Calculations with TM in VASP were carried out for 9 crystals that contain gallium, and the resulting density, mean nearest-neighbour distance and band gap are tabulated below.

\begin{tabular}{lrrr}
\hline
crystal & density (g/cm³) & mean nearest-neighbour distance (Å) & band gap (eV) \\
\hline
GaRu (CsCl type) & 10.5 & 2.60 & 0.00 \\
Al3GaRu2 (C2) & 7.1 & 2.56 & 0.18 \\
AlGa3Ru2 (C2) & 8.8 & 2.56 & 0.18 \\
Al2GaSb2P (Imm2) & 4.3 & 2.46 & 0.56 \\
GaMo2C (P6\_3/mmc) & 8.7 & 2.27 & 0.00 \\
LuAl2GaO6 (P4/mmm) & 6.7 & 1.97 & 0.00 \\
GaN (wurtzite) & 6.1 & 1.95 & 1.88 \\
Al3GaO6 (R3) & 4.6 & 1.87 & 4.93 \\
VGaO4 (Cmcm) & 4.5 & 1.76 & 3.14 \\
\hline
\end{tabular}

A density of 10.5 g/cm³ is calculated for GaRu, the highest value in the table. The lowest, 4.3 g/cm³, belongs to Al2GaSb2P. Crystals with a higher density tend to have a smaller band gap.

This does not hold for AlGa3Ru2 and LuAl2GaO6. The density of AlGa3Ru2 is higher, 8.8 g/cm³ against 6.7 g/cm³, while its band gap is larger, 0.18 eV against 0.00 eV. A mean density of 8.8 g/cm³ is found for the 3 crystals that contain ruthenium, compared with 5.8 g/cm³ for the rest.